The following table summarises calculated band gaps for 9 crystals of space group R3, obtained with PBE+D3 in GPAW 26.7.0. All structures entering these calculations had previously been relaxed with PBEsol. The mean atomic mass given in the table is not a calculated result but follows directly from the chemical formula.

```
crystal     band gap (eV)  mean atomic mass (u)
MgZn5O6             1.201                    37
Zn5CdO6             0.505                    45
AlGa2InO6           2.701                    38
Al2GaInO6           3.067                    33
Al2GaInS6           1.649                    43
Al2GaInSe6          0.213                    71
Mg5CdO6             2.372                    27
MgZn4CdO6           0.925                    41
MgZnGeSnO6          2.411                    38
```

Among all entries, the largest band gap is found for Al2GaInO6 and the smallest band gap for Al2GaInSe6, with values of 3.067 eV and 0.213 eV respectively. The band gap and the mean atomic mass broadly move in opposite directions. Where the band gap is larger, the mean atomic mass is usually lower. Comparing AlGa2InO6 with Mg5CdO6 shows a departure from the tendency: AlGa2InO6 has the larger band gap (2.701 eV versus 2.372 eV) but the higher mean atomic mass (38 u versus 27 u). The band gap decreases monotonically along Al2GaInO6 3.067 eV, Al2GaInS6 1.649 eV, Al2GaInSe6 0.213 eV, in which one element is replaced by the next heavier member of its group.